# Computed longitudinal speed of sound, transverse speed of sound and heat capacity at 300 K for a set of crystals of space group Pm-3m

For 12 crystals of space group Pm-3m, we report the longitudinal speed of sound, transverse speed of sound and heat capacity at 300 K as obtained from calculations with PBEsol, run in VASP.

```json
[
  {"crystal": "ScZr3N4", "longitudinal speed of sound (km/s)": 8.48, "transverse speed of sound (km/s)": 4.993, "isobaric heat capacity at 300 K (J/(K·mol of atoms))": 20},
  {"crystal": "ZrHf3C4", "longitudinal speed of sound (km/s)": 6.64, "transverse speed of sound (km/s)": 4.060, "isobaric heat capacity at 300 K (J/(K·mol of atoms))": 19},
  {"crystal": "NiIr3Si8", "longitudinal speed of sound (km/s)": 5.57, "transverse speed of sound (km/s)": 2.417, "isobaric heat capacity at 300 K (J/(K·mol of atoms))": 22},
  {"crystal": "Li3AuO", "longitudinal speed of sound (km/s)": 4.02, "transverse speed of sound (km/s)": 2.370, "isobaric heat capacity at 300 K (J/(K·mol of atoms))": 21},
  {"crystal": "Ba4SeS3", "longitudinal speed of sound (km/s)": 4.12, "transverse speed of sound (km/s)": 2.334, "isobaric heat capacity at 300 K (J/(K·mol of atoms))": 25},
  {"crystal": "SrCa3Te4", "longitudinal speed of sound (km/s)": 3.95, "transverse speed of sound (km/s)": 2.296, "isobaric heat capacity at 300 K (J/(K·mol of atoms))": 25},
  {"crystal": "Ba4TeSe3", "longitudinal speed of sound (km/s)": 3.58, "transverse speed of sound (km/s)": 2.033, "isobaric heat capacity at 300 K (J/(K·mol of atoms))": 25},
  {"crystal": "K8TeSe3", "longitudinal speed of sound (km/s)": 3.36, "transverse speed of sound (km/s)": 1.838, "isobaric heat capacity at 300 K (J/(K·mol of atoms))": 25},
  {"crystal": "YPb3S4", "longitudinal speed of sound (km/s)": 3.65, "transverse speed of sound (km/s)": 1.746, "isobaric heat capacity at 300 K (J/(K·mol of atoms))": 25},
  {"crystal": "Cs3RbF4", "longitudinal speed of sound (km/s)": 3.03, "transverse speed of sound (km/s)": 1.592, "isobaric heat capacity at 300 K (J/(K·mol of atoms))": 26},
  {"crystal": "Cs3RbBr4", "longitudinal speed of sound (km/s)": 2.37, "transverse speed of sound (km/s)": 1.266, "isobaric heat capacity at 300 K (J/(K·mol of atoms))": 26},
  {"crystal": "CsRb3I4", "longitudinal speed of sound (km/s)": 2.17, "transverse speed of sound (km/s)": 1.164, "isobaric heat capacity at 300 K (J/(K·mol of atoms))": 26}
]
```

The longitudinal speeds of sound and transverse speeds of sound in the table broadly rise together, so that a crystal with a higher longitudinal speed of sound usually also has a higher transverse speed of sound. Set against Li3AuO, Ba4SeS3 breaks the pattern: with 4.12 km/s its longitudinal speed of sound is higher than the 4.02 km/s of Li3AuO, but with 2.334 km/s its transverse speed of sound is lower than the 2.370 km/s of Li3AuO. For the 3 crystals that contain rubidium, the mean longitudinal speed of sound comes to 2.52 km/s, against 4.82 km/s for the other entries.